Using UPET 0.3.1 with PET-OMat-S, we computed the density and volume per atom of 11 crystals of three elements. The table summarizes the results. The mean atomic mass column is taken from the formulas rather than computed.

| crystal | mean atomic mass (u) | density (g/cm³) | volume per atom (Å³) |
|---|---|---|---|
| NbSi4C5 (P3m1) | 26.53 | 3.910 | 11.3 |
| Ti4CN (I-4m2) | 36.25 | 4.582 | 13.1 |
| Ti2SiGe (P-6m2) | 49.11 | 4.637 | 17.6 |
| Nb2MoSi6 (Immm) | 50.03 | 5.758 | 14.4 |
| ZnNi3N (Pm-3m) | 51.09 | 8.004 | 10.6 |
| MgCd5S6 (Cm) | 64.89 | 4.202 | 25.6 |
| TiGa5Cu2 (I4/mmm) | 65.45 | 7.321 | 14.8 |
| GaNi2As (Pmn2_1) | 65.51 | 7.920 | 13.7 |
| Zr2Hf3C5 (R-3m) | 77.80 | 10.144 | 12.7 |
| Ni7Pd2Sn3 (P3m1) | 81.65 | 9.781 | 13.9 |
| GaPt6Sn (P4/mmm) | 169.86 | 17.613 | 16.0 |

The largest volume per atom in the table belongs to MgCd5S6 (25.6 Å³), the smallest to ZnNi3N (10.6 Å³). No clear link between volume per atom and mean atomic mass appears in these data.